Computed elastic constant C33 and formation energy of crystals of three elements

We computed elastic constant C33 and formation energy with MACE-MPA-0 in MACE 0.3.16 for 13 crystals of three elements, and the table gives the results.

| crystal | structure | C33 (GPa) | formation energy (eV/atom) |
|---|---|---|---|
| LiInTe2 | P3m1 | 32.87 | -0.60 |
| TaNbSe8 | P422 | 111.70 | -0.53 |
| Ga4InP5 | I-4 | 122.01 | -0.38 |
| ZrCoGe2 | P4/nmm | 176.13 | -0.54 |
| ZnCd4O5 | I4/mmm | 182.95 | -1.17 |
| Fe3PdPt | P4mm | 199.68 | -0.09 |
| VMnAs2 | P-3m1 | 200.74 | -0.33 |
| Hf2AlNi2 | P4/mbm | 211.17 | -0.58 |
| Ti3AlO6 | R3 | 255.73 | -3.01 |
| TaSi4C5 | P3m1 | 442.59 | -0.14 |
| LiGaO2 | P4/mmm | 454.59 | -1.94 |
| CoNi2Ru | R3m | 458.90 | 0.22 |
| Ti5C2N3 | R-3m | 504.99 | -1.44 |

There is no obvious pattern linking the elastic constant C33 to the formation energy in these results. The 3 crystals that contain oxygen have a mean formation energy of -2.04 eV/atom, and the others one of -0.44 eV/atom.